The following table gives the substitution energy, density of states near the Fermi level and change in volume per atom for 18 point defects in crystals that contain niobium. These values come from PBE calculations carried out in Quantum ESPRESSO.

```
crystal     crystal structure                      defect  substitution energy (eV)  DOS within 0.4 eV of the Fermi level (states/eV per atom)  change in volume (%)
TiNbC2                   R-3m   N-doped, cell of 28 atoms                     −1.32                                                        0.3                −0.330
TiNb3Al2C2               P3m1   N-doped, cell of 32 atoms                     −1.27                                                        0.4                −0.457
NbN                 NiAs type  Zr-doped, cell of 36 atoms                     −1.04                                                        0.2                 0.631
Ta2NbC3                I4/mmm   N-doped, cell of 30 atoms                     −0.76                                                        0.3                −0.215
Nb                        bcc  Pb-doped, cell of 32 atoms                      0.46                                                        1.2                 0.857
Nb3B2                  P4/mbm   W-doped, cell of 30 atoms                      0.49                                                        0.3                −0.588
NbMoCN                 P6_3mc   B-doped, cell of 32 atoms                      0.53                                                        0.3                 0.660
Ti2NbCN2                 P3m1   B-doped, cell of 24 atoms                      0.62                                                        0.4                 0.837
Ta2NbSiC2                I4mm  Mo-doped, cell of 30 atoms                      0.84                                                        0.4                −0.625
Ti3NbC4                  R-3m  Cl-doped, cell of 32 atoms                      0.87                                                        0.3                 3.015
TaNb3N4                 P-6m2  Mo-doped, cell of 32 atoms                      1.27                                                        0.1                −0.494
TaNbN2                  P-6m2   B-doped, cell of 36 atoms                      1.47                                                        0.3                 0.635
Ta3NbN4                  Pmm2  Mo-doped, cell of 32 atoms                      1.49                                                        0.1                −0.468
Ta3NbC4                 Pm-3m   W-doped, cell of 32 atoms                      1.57                                                        0.3                −0.485
Nb3Au                   Pm-3n  Li-doped, cell of 32 atoms                      1.64                                                        1.1                −0.523
TiNbCN                    R3m  Mo-doped, cell of 28 atoms                      2.37                                                        0.4                 0.387
Ta2NbN3                 P-6m2   S-doped, cell of 24 atoms                      2.39                                                        0.1                 3.551
TaNbCN                   Pmm2  Pb-doped, cell of 32 atoms                      5.36                                                        0.4                 2.889
```

Ordering the crystals by change in volume per atom does not produce a recognizable trend in the substitution energy. The substitution energy spans from −1.32 eV for N-doped TiNbC2 to 5.36 eV for Pb-doped TaNbCN. All defects are treated as neutral, with energies given for atoms exchanged with the pure elements.